### Computed density and volume per atom of selected crystals that contain tellurium

The density and volume per atom given here for 7 crystals that contain tellurium are calculated values (PBEsol, VASP). Unlike the other columns, the mean atomic mass was derived from the formula.

```json
[
  {"crystal": "Cd3TeSe2 (P2/m)", "density (g/cm³)": 7.168, "volume per atom (Å³)": 24.0, "mean atomic mass (u)": 104},
  {"crystal": "Ca4Zr3HfTe12 (P-1)", "density (g/cm³)": 5.981, "volume per atom (Å³)": 29.8, "mean atomic mass (u)": 107},
  {"crystal": "Pb2TeSe (Pmma)", "density (g/cm³)": 8.198, "volume per atom (Å³)": 31.4, "mean atomic mass (u)": 155},
  {"crystal": "CdPb3Te2Se2 (Cm)", "density (g/cm³)": 8.151, "volume per atom (Å³)": 29.2, "mean atomic mass (u)": 143},
  {"crystal": "Sr2CdTeO6 (C2/m)", "density (g/cm³)": 6.166, "volume per atom (Å³)": 13.8, "mean atomic mass (u)": 51},
  {"crystal": "ZnInBiTe (R3m)", "density (g/cm³)": 6.495, "volume per atom (Å³)": 33.0, "mean atomic mass (u)": 129},
  {"crystal": "Hg2TeSe (P-4m2)", "density (g/cm³)": 7.949, "volume per atom (Å³)": 31.7, "mean atomic mass (u)": 152}
]
```

Crystals with a higher mean atomic mass tend to have a higher density, although not without exception. Although the mean atomic mass of Ca4Zr3HfTe12 (107 u) is higher than that of Cd3TeSe2 (104 u), the density of Ca4Zr3HfTe12 (5.981 g/cm³) is lower than that of Cd3TeSe2 (7.168 g/cm³).

The lower density of Ca4Zr3HfTe12 relative to Cd3TeSe2 despite its heavier atoms is explained by the volume per atom: 29.8 Å³ for Ca4Zr3HfTe12 and 24.0 Å³ for Cd3TeSe2. A mean density of 7.867 g/cm³ is found for the 4 crystals that contain selenium, and one of 6.214 g/cm³ for the rest.